Calculated density and volume per atom of crystals of three elements

This table contains density and volume per atom of 16 crystals of three elements. The values come from PBE calculations run in VASP. The mean atomic mass is not a calculated result. It follows from the chemical formula.

```
crystal,density (g/cm³),volume per atom (Å³),mean atomic mass (u)
ZnBe4Se (P6/mmm),4.07,12.26,30.1
Al2InN3 (P1),5.87,9.94,35.1
Li2GeN (I4/mmm),1.92,21.70,25.1
RbNaP3 (R-3m),2.50,26.72,40.3
SiTe4H (R-3m),6.35,23.51,89.9
Al15N15O (Cm),3.08,10.98,20.3
ZnGeAs2 (P-4m2),5.07,23.55,72.0
In4BiSb3 (Amm2),5.73,37.43,129.2
In2SbSe3 (P1),6.13,26.54,98.1
Zn3BeTe (P4/nmm),5.17,21.37,66.6
ZrTiSi4 (F222),4.49,15.50,41.9
Be3CdO4 (P-62c),4.24,9.97,25.4
B2BiP (P-4m2),6.89,15.75,65.4
ZnTe3O (P6/mmm),6.12,25.20,92.8
SnAsTe3 (P4/mmm),4.81,39.78,115.3
PdIrSi4 (Cmmm),6.07,18.74,68.5
```

A higher mean atomic mass mostly goes with a larger volume per atom in this table. Compared with RbNaP3, SiTe4H has a higher mean atomic mass (89.9 u against 40.3 u) but a smaller volume per atom (23.51 Å³ against 26.72 Å³), contrary to the tendency. Of the crystals listed, 3 contain nitrogen. Their mean volume per atom is 14.21 Å³, against 22.79 Å³ for the others.